This exercise uses 17 crystals that contain yttrium. Their volume per atom, density of states near the Fermi level and Fermi velocity come from calculations with r2SCAN in VASP.

```
crystal	structure	volume per atom (Å³)	DOS within 0.2 eV of the Fermi level (states/eV per atom)	mean Fermi velocity (×10⁵ m/s)
YS	rock salt	21.063	0.439	9.0
YSn3	Cu3Au type	25.864	0.523	7.7
YTl3	Cu3Au type	26.543	0.463	7.0
YHg	R-3m	27.854	0.716	6.1
YHg2	P6/mmm	24.005	0.593	6.1
YInP2	P4/mmm	22.282	0.326	5.4
YRh	CsCl type	19.991	0.541	5.1
YCd	CsCl type	26.110	0.839	4.3
YPt3	Cu3Au type	17.215	0.703	4.2
YNiC2	Amm2	12.121	0.282	3.9
LiY2Pt	Heusler	21.762	0.704	3.5
YPdSn	half-Heusler	24.143	1.014	3.2
YHf2Nb	Pmm2	23.102	0.861	3.0
YZrHf2	Pmm2	24.580	0.766	3.0
YInPd	half-Heusler	24.492	1.385	2.8
YZr	WC type	27.539	1.303	2.8
YTe	WC type	29.640	1.320	2.8
```

YInPd has the highest density of states near the Fermi level in the table, 1.385 states/eV per atom. The lowest density of states near the Fermi level belongs to YNiC2, with 0.282 states/eV per atom. The Fermi velocity and the density of states near the Fermi level mostly move in opposite ways. A crystal with a higher Fermi velocity usually has a lower density of states near the Fermi level. Not every pair follows the trend. Take YHg and YNiC2, with a Fermi velocity of 6.1 ×10⁵ m/s and 3.9 ×10⁵ m/s. The density of states near the Fermi level values are 0.716 states/eV per atom and 0.282 states/eV per atom. So the density of states near the Fermi level of YHg is higher, against the trend.